# Calculated effective electron mass, electronic permittivity, bulk modulus and transverse speed of sound for crystals of space group Cmm2

Listed below are 12 crystals of space group Cmm2 together with their effective electron mass, electronic permittivity, bulk modulus and transverse speed of sound, as obtained from calculations with PBEsol in VASP.

| crystal | electron mass (mₑ) | electronic relative permittivity | bulk modulus (GPa) | transverse speed of sound (km/s) |
|---|---|---|---|---|
| Zn3PbSe2S2 | 0.27 | 8.33 | 48.12 | 1.6 |
| NbAg3Te2S2 | 1.01 | 6.81 | 28.30 | 1.6 |
| Mg3HgSe2S2 | 0.16 | 5.65 | 53.14 | 2.0 |
| Mg3CdSe2S2 | 0.20 | 4.94 | 53.70 | 2.2 |
| Mg2ZnCdSe2S2 | 0.17 | 5.51 | 57.78 | 2.2 |
| Hf2GeSnO8 | 0.42 | 4.66 | 216.66 | 3.6 |
| HfGe2SnO8 | 0.27 | 4.62 | 214.44 | 3.9 |
| HfSiSn2O8 | 0.31 | 4.43 | 221.37 | 3.9 |
| Hf2SiGeO8 | 0.63 | 4.54 | 233.90 | 4.0 |
| Zr2GeSnO8 | 0.63 | 4.90 | 207.13 | 4.1 |
| SiGeSn2O8 | 0.23 | 4.33 | 217.78 | 4.3 |
| Si2GeSnO8 | 0.31 | 3.99 | 245.80 | 5.1 |

The electronic permittivity and the bulk modulus show a broad tendency to run in opposite directions. Crystals with a higher electronic permittivity mostly have a lower bulk modulus. The trend does not hold for all pairs. The electronic permittivity of Hf2SiGeO8 is higher than that of SiGeSn2O8 (4.54 against 4.33), but its bulk modulus is higher (233.90 GPa against 217.78 GPa). The highest bulk modulus in the table belongs to Si2GeSnO8 (245.80 GPa), whereas the lowest bulk modulus is found for NbAg3Te2S2 (28.30 GPa).